# Calculated mean nearest-neighbour distance and surface energy of films that contain tin

For 7 films that contain tin, the mean nearest-neighbour distance and surface energy were calculated with PET-OMat-S in UPET and are given in the table.

```
crystal           crystal structure    film  mean nearest-neighbour distance (Å)  surface energy (J/m²)
CdRh2Sn(110)                Heusler   9.0 Å                               2.7366                   0.93
Cd2Ni3Sn2(110)                 C2/m   8.0 Å                               2.5239                   0.91
Si2Ge2SnC(11-20)               P3m1   3.8 Å                               2.1420                   0.86
LaGeSn(100)                   I-4m2   6.5 Å                               2.8670                   0.66
Cu2SnBi(11-20)                P-6m2   6.4 Å                               2.6275                   0.66
Na6ZnSn2(010)                  C2/m  10.9 Å                               2.9516                   0.32
GaSn2Pb2(100)                  P2/c   6.1 Å                               2.9134                   0.26
```

As a tendency, the mean nearest-neighbour distance and the surface energy move in opposite directions. The tendency does not hold for CdRh2Sn(110) and Si2Ge2SnC(11-20). Although CdRh2Sn(110) has a larger mean nearest-neighbour distance, 2.7366 Å against 2.1420 Å, its surface energy of 0.93 J/m² is higher than the 0.86 J/m² of Si2Ge2SnC(11-20). CdRh2Sn(110) has the highest surface energy in the set, 0.93 J/m², while GaSn2Pb2(100) has the lowest surface energy, 0.26 J/m².